Computed minimum direct gaps of selected crystals that contain selenium

For 10 crystals that contain selenium, the minimum direct gaps were calculated in GPAW with rSCAN. The results are tabulated here. All structures had been relaxed with PBEsol prior to the calculations. Mean atomic mass: from the formula, not computed.

```
crystal	minimum direct gap (eV)	mean atomic mass (u)
TaCu3Se4 (P-43m)	2.19	86
ZnHgSeS (P3m1)	0.34	94
K5AgSe3 (P-62m)	1.48	60
Ca4Te3Se (P-4m2)	2.93	78
Y3AgTeSeS3 (P-6)	1.99	75
BeSe (wurtzite)	4.61	44
CaAl2Se4 (I-4)	3.56	59
Mg3ZnSe4 (C2/m)	1.69	57
InTlSe2 (I4/mcm)	0.79	119
Mg6SeS5 (P3m1)	3.41	32
```

Of all entries, BeSe shows the largest minimum direct gap (4.61 eV) and ZnHgSeS the smallest minimum direct gap (0.34 eV). In most cases, the mean atomic mass is lower where the minimum direct gap is larger. TaCu3Se4 runs against this: its minimum direct gap is larger than that of K5AgSe3 (2.19 eV against 1.48 eV), yet its mean atomic mass is higher (86 u against 60 u).